We calculated the mean nearest-neighbour distance, density and formation energy of 9 crystals of four elements with LDA in SIESTA. The table reports the results.

```
crystal	mean nearest-neighbour distance (Å)	density (g/cm³)	formation energy (eV/atom)
CuAuPd4Sn2 (Pmmm)	2.7570	12.34	-0.337
Ga3AsPN (P3m1)	2.1728	5.14	-0.283
ScTaPb2O6 (P4/mmm)	2.1216	9.43	-2.775
TaAlMoC (P6_3mc)	2.2715	9.81	-0.411
Y2ScAl5N8 (P1)	2.0432	4.79	-1.827
MgCdHg3Te5 (Imm2)	2.7824	6.86	-0.279
AlPd3Bi2Br2 (I-4m2)	2.7479	8.72	-0.528
AlGaPN (Pmm2)	2.0540	3.96	-0.695
AlSb2AsP2 (Cm)	2.4701	4.29	0.063
```

The formation energy and the mean nearest-neighbour distance mostly rise together in this table. Compare Ga3AsPN with AlPd3Bi2Br2. The formation energy is -0.283 eV/atom for Ga3AsPN and -0.528 eV/atom for AlPd3Bi2Br2. The mean nearest-neighbour distance, however, is 2.1728 Å for Ga3AsPN and 2.7479 Å for AlPd3Bi2Br2, so it is smaller for Ga3AsPN. The comparison of AlSb2AsP2 and CuAuPd4Sn2 likewise runs against the tendency. AlSb2AsP2 has a formation energy of 0.063 eV/atom, which is higher than the -0.337 eV/atom of CuAuPd4Sn2. Its mean nearest-neighbour distance of 2.4701 Å is nevertheless smaller than the 2.7570 Å of CuAuPd4Sn2. Similar formation energies need not mean similar mean nearest-neighbour distances. For Ga3AsPN and MgCdHg3Te5 the formation energy is -0.283 eV/atom and -0.279 eV/atom, while the mean nearest-neighbour distance is 2.1728 Å and 2.7824 Å. The formation energy ranges from -2.775 eV/atom for ScTaPb2O6 to 0.063 eV/atom for AlSb2AsP2.